### How sheets that contain tin differ in effective hole mass and effective electron mass

None of the values below were measured. The effective hole mass and effective electron mass of these 6 sheets that contain tin were calculated with PBEsol in GPAW.

| crystal | hole mass (mₑ) | electron mass (mₑ) |
|---|---|---|
| GeSn3O4 | 1.1 | 0.843 |
| CdSnS2 | 0.6 | 0.359 |
| CdSnSe2 | 0.7 | 0.305 |
| CdSnTe2 | 0.8 | 0.300 |
| GeSnBi4Te8 | 0.6 | 0.098 |
| GeSnSb4Te8 | 0.3 | 0.098 |

As a rule, effective electron mass and effective hole mass rise together in this table. CdSnS2 and CdSnTe2 go against this tendency. CdSnS2 has the larger effective electron mass (0.359 mₑ against 0.300 mₑ), yet its effective hole mass is smaller than that of CdSnTe2: 0.6 mₑ compared with 0.8 mₑ. Looking at effective hole mass alone, GeSn3O4 leads with 1.1 mₑ, and GeSnSb4Te8 trails with 0.3 mₑ. For effective hole mass, the 3 crystals that contain tellurium average 0.6 mₑ, against 0.8 mₑ for the others.